## Table: lattice parameter a, density and band gap for crystals with the rock-salt structure

For 15 crystals with the rock-salt structure, the lattice parameter a, density and band gap were computed with r2SCAN+D3(BJ) in GPAW. The table shows them.

| crystal | a (Å) | density (g/cm³) | band gap (eV) |
|---|---|---|---|
| LiH | 3.97 | 0.846 | 3.6 |
| KH | 5.57 | 1.545 | 3.9 |
| KCl | 6.21 | 2.070 | 6.0 |
| LiCl | 5.07 | 2.162 | 7.5 |
| NaCl | 5.55 | 2.267 | 6.1 |
| RbCl | 6.55 | 2.859 | 5.6 |
| CsCl | 6.94 | 3.345 | 5.6 |
| HBr | 4.84 | 4.743 | 0.0 |
| SrO | 5.15 | 5.040 | 3.8 |
| BaTe | 7.04 | 5.053 | 1.9 |
| AgCl | 5.50 | 5.713 | 1.4 |
| GaSe | 5.42 | 6.192 | 0.0 |
| CuTe | 5.42 | 7.981 | 0.0 |
| HgI | 6.44 | 8.153 | 0.0 |
| HgF | 5.19 | 10.441 | 0.0 |

Of the crystals in the table, HgF has the highest density, 10.441 g/cm³, and LiH the lowest density, 0.846 g/cm³. On the whole, the density is lower where the band gap is larger. NaCl and LiH go against this. The band gap of NaCl is larger (6.1 eV against 3.6 eV), but its density is higher (2.267 g/cm³ against 0.846 g/cm³). Likewise, the band gap of AgCl is larger than that of HBr (1.4 eV and 0.0 eV), yet its density is higher, with 5.713 g/cm³ for AgCl and 4.743 g/cm³ for HBr. Split the table by whether the crystals contain hydrogen: the 3 that do average 2.378 g/cm³ in density, the others 5.106 g/cm³. Along LiCl 2.162 g/cm³, NaCl 2.267 g/cm³, KCl 2.070 g/cm³, RbCl 2.859 g/cm³, CsCl 3.345 g/cm³, where only one element moves down a group, the density does not change in one direction.